Results for crystals that contain phosphorus: elastic constant C11, longitudinal speed of sound, mean nearest-neighbour distance and Poisson's ratio

For 9 crystals that contain phosphorus, the elastic constant C11, longitudinal speed of sound, mean nearest-neighbour distance and Poisson's ratio were calculated with PET-MAD-S 1.6+D3(BJ), using UPET 0.3.1, and are collected in the table below.

| crystal | structure | C11 (GPa) | longitudinal speed of sound (km/s) | mean nearest-neighbour distance (Å) | Poisson's ratio |
|---|---|---|---|---|---|
| Ga3As2P | P3m1 | 136.8 | 5.069 | 2.3955 | 0.241 |
| AlGaInP3 | P3m1 | 137.1 | 5.823 | 2.3818 | 0.271 |
| Al2PN | R3m | 208.3 | 8.774 | 2.0158 | 0.269 |
| CsK2P | Heusler | 28.9 | 3.203 | 3.4780 | 0.317 |
| In6As5P | P3m1 | 97.0 | 4.156 | 2.6069 | 0.306 |
| LiHgP | half-Heusler | 92.1 | 3.829 | 2.6240 | 0.263 |
| Al2InP2N | P3m1 | 130.9 | 6.303 | 2.2403 | 0.318 |
| In3As2P | P3m1 | 100.7 | 4.197 | 2.5852 | 0.316 |
| Al3As2P | P3m1 | 138.4 | 6.248 | 2.4031 | 0.259 |

The mean nearest-neighbour distance mostly runs against the longitudinal speed of sound: crystals with a higher longitudinal speed of sound generally show a smaller mean nearest-neighbour distance. Compare Al3As2P with Ga3As2P: the longitudinal speed of sound is higher for Al3As2P (6.248 km/s) than for Ga3As2P (5.069 km/s), while the mean nearest-neighbour distance of Al3As2P (2.4031 Å) is larger than that of Ga3As2P (2.3955 Å). This is an exception to the tendency. Along the series Al3As2P 2.4031 Å, Ga3As2P 2.3955 Å, In3As2P 2.5852 Å, where one element moves down its group, the mean nearest-neighbour distance does not change in one direction throughout. With 3.4780 Å, the mean nearest-neighbour distance of CsK2P is the largest in the table. The mean nearest-neighbour distance of Al2PN, 2.0158 Å, is the smallest.